# Table of volume per atom and density for elemental crystals

The table holds calculated volume per atom and density. It covers 11 elemental crystals. The calculations used PBE+D4 in the unnamed code.

```
crystal	structure	volume per atom (Å³)	density (g/cm³)
Re	hcp	14.7	21.1
W	bcc	15.8	19.3
Ta	bcc	18.0	16.7
Hf	bcc	22.0	13.5
Hf	hcp	22.3	13.3
Tc	fcc	14.2	11.3
Cu	fcc	11.4	9.3
Nb	bcc	17.9	8.6
Nb	fcc	18.4	8.4
V	hcp	13.6	6.2
Al	P-1	15.8	2.8
```

The volume per atom ranges from 11.4 Å³ for Cu to 22.3 Å³ for Hf (hcp). No consistent relation between the density and the volume per atom appears in this set. Density is the mean atomic mass divided by the volume per atom. With mass in u and volume in Å³, multiply by 1.6605 to get g/cm³.